Table of band gaps for crystals of space group Cm that contain tellurium

Using GPAW 26.7.0 with r2SCAN+D3(BJ), I obtained the band gaps of 8 crystals of space group Cm that contain tellurium, listed in the table below. The column with the mean atomic mass is determined by the formula of each crystal rather than by the calculations.

| crystal | mean atomic mass (u) | band gap (eV) |
|---|---|---|
| Al8Te2Se3S3 | 50.26 | 1.5 |
| Ga8Te2Se3S3 | 71.63 | 1.3 |
| As2Te2S | 87.42 | 0.3 |
| In8Te2Se3S3 | 94.18 | 0.8 |
| HfPt2TeSe3S2 | 110.81 | 0.0 |
| TaWTe2S2 | 114.02 | 0.0 |
| InSb3Te6 | 124.57 | 0.2 |
| Zr2HfSnTe8 | 125.04 | 0.0 |

- Crystals with a higher mean atomic mass tend to have a smaller band gap, although the trend is not without exceptions.
- For InSb3Te6 and HfPt2TeSe3S2, the trend is reversed: InSb3Te6 has the higher mean atomic mass of the two (124.57 u and 110.81 u), but the band gap of InSb3Te6 (0.2 eV) is larger than that of HfPt2TeSe3S2 (0.0 eV).
- Separating the 4 crystals that contain selenium from the rest gives mean band gaps of 0.9 eV and 0.1 eV, respectively.

Calculations of this kind cannot tell whether every crystal listed here can be synthesised, and some are known only as computed structures.